All values in the table were calculated with SevenNet-l3i5 using SevenNet. They cover the distance to the site's neighbours and change in volume per atom of 16 point defects in crystals that contain lutetium.

```
crystal	crystal structure	defect	mean distance to neighbours (Å)	change in volume (%)
RbLuF4	R-3m	Sr-doped, cell of 24 atoms	2.48	-2.976
LaLuY2O6	Pm	Al-doped, cell of 30 atoms	2.44	0.283
LuGaIn2O6	R3	N-doped, cell of 40 atoms	2.17	0.412
LuSF	R-3m	12.5% Zr	2.62	-1.021
LuVO4	I4_1/a	6.25% Se	2.38	6.478
Lu2Al8Co	P4/mmm	La-doped, cell of 33 atoms	3.05	2.301
LuAl2GaO6	R3	Sn-doped, cell of 40 atoms	2.16	2.820
LuYO3	P3m1	Ca-doped, cell of 30 atoms	2.30	1.250
LuAgO2	R-3m	Mn-doped, cell of 28 atoms	1.95	-1.051
LuScTa2O8	P2	Mo-doped, cell of 24 atoms	2.03	-0.036
LaLuSO2	P3m1	Ca-doped, +1.5% biaxial strain in the (0001) plane, cell of 35 atoms	2.40	0.630
LuScTi2O7	C2	16.7% V	1.84	-0.154
LuYTa2O8	C2	6.25% F	2.13	0.708
KLuS2	C2/m	P-doped, −1.5% biaxial strain in the (10-10) plane, cell of 36 atoms	2.69	0.322
RbLuSe2	R-3m	Ba-doped, cell of 28 atoms	3.34	-0.941
LuVS4	I4_1/amd	Mo-doped, cell of 36 atoms	2.19	0.679
```

Of all entries, the change in volume per atom is largest for LuVO4 with 6.25% Se, at 6.478 %, and smallest for Sr-doped RbLuF4, at -2.976 %. Sorting by change in volume per atom leaves the distance to the site's neighbours without a recognizable pattern.